# The minimum direct gap, electron affinity and ionisation energy of films with (11-20) faces

Calculations with HSE06 in VASP 6.6.1 give the minimum direct gap, electron affinity and ionisation energy of the 9 films with (11-20) faces collected in the table. The calculations use structures that had previously been relaxed with PBE.

| crystal | crystal structure | film | minimum direct gap (eV) | electron affinity (eV) | ionisation energy (eV) |
|---|---|---|---|---|---|
| SrMg2N2(11-20) | P-3m1 | 5.5 Å | 0.962 | 2.88 | 3.759 |
| In2BiSb(11-20) | R3m | 4.8 Å | 1.729 | 3.52 | 4.938 |
| CaMg2Bi2(11-20) | P-3m1 | 7.2 Å | 0.819 | 3.67 | 4.492 |
| AlIn2SbAs2(11-20) | P3m1 | 8.7 Å | 1.589 | 3.74 | 5.328 |
| Mg3Bi2(11-20) | P-3m1 | 9.4 Å | 0.465 | 3.86 | 4.324 |
| MgCd2O3(11-20) | P3m1 | 5.2 Å | 2.560 | 3.89 | 6.373 |
| Al2SbAs(11-20) | R3m | 8.5 Å | 1.959 | 3.94 | 5.481 |
| AlBAs2(11-20) | R3m | 7.4 Å | 1.715 | 4.15 | 5.543 |
| In2SbAs(11-20) | R3m | 6.8 Å | 1.098 | 4.22 | 5.112 |

There is a tendency for ionisation energy and electron affinity to go together: a higher ionisation energy generally comes with a larger electron affinity. The tendency has exceptions. One is MgCd2O3(11-20), which has a higher ionisation energy than In2SbAs(11-20) (6.373 eV against 5.112 eV) but an electron affinity of 3.89 eV, smaller than the 4.22 eV of In2SbAs(11-20). Among the crystals listed, 4 contain arsenic. Their electron affinity averages 4.01 eV, compared with 3.56 eV for the others. No crystal in the table exceeds In2SbAs(11-20) in electron affinity, which reaches 4.22 eV there, and none falls below SrMg2N2(11-20), at 2.88 eV.